Films that contain sulfur: calculated electron affinity, band gap and ionisation energy

The table below gives the electron affinity, band gap and ionisation energy for 13 films that contain sulfur, all of them calculated with PBE+D3 in SIESTA 5.4.2. The crystal structures were relaxed beforehand with PBEsol.

| crystal | crystal structure | film | electron affinity (eV) | band gap (eV) | ionisation energy (eV) |
|---|---|---|---|---|---|
| ZnCd3Se2S2(11-20) | R3m | 10.3 Å | 4.1 | 1.75 | 5.819 |
| MgHg4S5(100) | I-4m2 | 6.2 Å | 3.9 | 1.29 | 5.237 |
| Hg5Te4S(100) | Imm2 | 6.8 Å | 3.8 | 1.19 | 5.001 |
| Mg2Cd2HgS5(11-20) | R3m | 8.2 Å | 3.8 | 2.07 | 5.848 |
| MgCd4Se4S(100) | Imm2 | 6.4 Å | 3.7 | 1.73 | 5.453 |
| Cd5Te4S(11-20) | R3m | 9.0 Å | 3.7 | 1.64 | 5.297 |
| MgCdTeS(11-20) | P3m1 | 8.6 Å | 3.6 | 2.13 | 5.726 |
| MgZn3HgS5(11-20) | R3m | 3.9 Å | 3.2 | 2.84 | 6.001 |
| Mg5SeS4(11-20) | R3m | 6.0 Å | 2.8 | 3.01 | 5.831 |
| MgZn3SeS3(010) | Cm | 3.9 Å | 2.8 | 3.56 | 6.369 |
| Zn5Se2S3(11-20) | R3m | 3.9 Å | 2.7 | 3.37 | 6.093 |
| LiCuS(101) | P4_2/mmc | 12.7 Å | 2.3 | 1.16 | 3.482 |
| Rb2S(010) | Pnma | 10.1 Å | 0.4 | 1.95 | 2.308 |

Crystals with a larger band gap tend to have a higher ionisation energy as well, although the trend is not strict. I find a departure from this tendency in Rb2S(010) and MgHg4S5(100). The band gap is 1.95 eV for Rb2S(010) and 1.29 eV for MgHg4S5(100), so it is larger for Rb2S(010), yet the ionisation energy of Rb2S(010), 2.308 eV, is lower than the 5.237 eV of MgHg4S5(100).